### Crystals that contain nickel: net spin moments per atom

For 9 crystals that contain nickel I calculated the net spin moments per atom with PW91, using VASP, and collected the results in the table below. Before these calculations, the structures had been relaxed with a different method, PBE. Unlike the other columns, the mean atomic mass is simply worked out from the formula.

```
crystal      structure  net moment per atom (μB)  mean atomic mass (u)
MgNiO2           Fd-3m                      0.50                    29
MnNiO2           Fd-3m                      1.57                    36
MnNi3Pt3Ru        P4mm                      0.83                   115
MnCoNi3Pt3        P4mm                      1.03                   109
Fe2Co3Ni2         I4mm                      1.56                    58
CoNi3Au2Sn2       Fmmm                      0.05                   108
MnNi2Pt           Pmm2                      1.19                    92
ZnFeNiAg          Pmm2                      0.78                    72
FeNi2Ir           Pmm2                      1.00                    91
```

There is no clear trend linking mean atomic mass and net spin moment per atom among the entries here. Although MnCoNi3Pt3 and CoNi3Au2Sn2 nearly match in mean atomic mass (109 u, 108 u), their net spin moment per atom values of 1.03 μB and 0.05 μB are clearly apart. Of all the entries, CoNi3Au2Sn2 has the smallest net spin moment per atom (0.05 μB), while MnNiO2 has the largest (1.57 μB).